Table of band gaps for crystals of three elements

The following table holds the band gaps of 7 crystals of three elements. The values come from calculations in SIESTA with PBEsol+D3(BJ). The crystal structures were relaxed beforehand with r2SCAN. The calculations do not determine the mean atomic mass, which the formula gives.

| crystal | structure | mean atomic mass (u) | band gap (eV) |
|---|---|---|---|
| Al2InSb3 | Imm2 | 89.01 | 0.8 |
| GaInP2 | P3m1 | 61.62 | 0.7 |
| Si7PbC8 | F-43m | 31.24 | 1.4 |
| In6As5N | P31m | 89.79 | 0.0 |
| MgSiO3 | R3c | 20.08 | 5.4 |
| LaSO | Cmce | 62.32 | 1.4 |
| In5As4P | Cm | 90.48 | 0.0 |

Crystals with a larger band gap tend to have a lower mean atomic mass. The tendency does not hold for Al2InSb3 compared with GaInP2. Although the band gap of Al2InSb3 is larger, at 0.8 eV against 0.7 eV, its mean atomic mass of 89.01 u is higher than the 61.62 u of GaInP2.

Band gaps calculated with PBEsol+D3(BJ) are usually smaller than measured ones.